The table lists the density, volume per atom and band gap of 7 crystals that contain magnesium, calculated with PBEsol+D3(BJ) in Quantum ESPRESSO. The mean atomic mass in the table is not a result of the calculations. It follows directly from the chemical formula.

| crystal | structure | density (g/cm³) | mean atomic mass (u) | volume per atom (Å³) | band gap (eV) |
|---|---|---|---|---|---|
| Mg4Te3Se | Pmm2 | 3.836 | 70 | 30.25 | 2.028 |
| Mg3SbAs | Cmme | 3.606 | 54 | 24.83 | 0.000 |
| Mg4SiGeO8 | P3m1 | 3.683 | 23 | 10.50 | 4.056 |
| Mg3As2 | Pn-3m | 3.281 | 45 | 22.55 | 0.784 |
| MgO | rock salt | 3.678 | 20 | 9.10 | 4.922 |
| Mg3ZnO4 | Pm-3m | 4.557 | 25 | 9.21 | 2.383 |
| Mg3ZnSe4 | Pm-3m | 4.974 | 57 | 18.95 | 0.000 |

The volume per atom is largest for Mg4Te3Se and smallest for MgO. In most cases, the crystals with the larger volume per atom also have the higher mean atomic mass. A departure from this pattern appears for Mg3SbAs and Mg3ZnSe4. The volume per atom is larger for Mg3SbAs (24.83 Å³) than for Mg3ZnSe4 (18.95 Å³), yet the mean atomic mass is lower for Mg3SbAs (54 u) than for Mg3ZnSe4 (57 u). The 3 crystals that contain oxygen have a mean volume per atom of 9.60 Å³, compared with 24.14 Å³ for the others. As is usual for PBEsol+D3(BJ), the calculated band gaps tend to be smaller than measured ones.